Using PBEsol calculations run in VASP, the mean nearest-neighbour distance, surface energy, net spin moment per atom and density of states near the Fermi level were determined for 7 films with (110) faces. The results are shown below.

```
crystal        crystal structure    film  mean nearest-neighbour distance (Å)  surface energy (J/m²)  net moment per atom (μB)  DOS within 0.2 eV of the Fermi level (states/eV per atom)
Ti2ZnAg(110)              P4/mmm   6.0 Å                                 2.71                  1.771                     0.071                                                        1.3
FeNiPt2(110)                Pmmm   4.3 Å                                 2.54                  2.020                     1.160                                                        1.2
FeNi2Pt(110)                Imma   6.3 Å                                 2.49                  2.111                     1.192                                                        1.0
Al2CoIr(110)              P4/mmm   6.2 Å                                 2.47                  2.356                     0.000                                                        0.7
Co3Ni2Ru(110)               Pmmm   6.1 Å                                 2.43                  2.426                     1.002                                                        1.4
Fe4Co(110)                  I4/m  13.3 Å                                 2.41                  2.987                     2.434                                                        0.8
Ni(110)                      fcc   4.9 Å                                 2.38                  2.745                     0.674                                                        2.1
```

In these crystals, a larger mean nearest-neighbour distance generally goes along with a lower surface energy. Comparing Fe4Co(110) with Ni(110) shows a departure from the tendency: Fe4Co(110) has the larger mean nearest-neighbour distance (2.41 Å versus 2.38 Å) but the higher surface energy (2.987 J/m² versus 2.745 J/m²). The mean nearest-neighbour distance ranges from 2.38 Å for Ni(110) to 2.71 Å for Ti2ZnAg(110).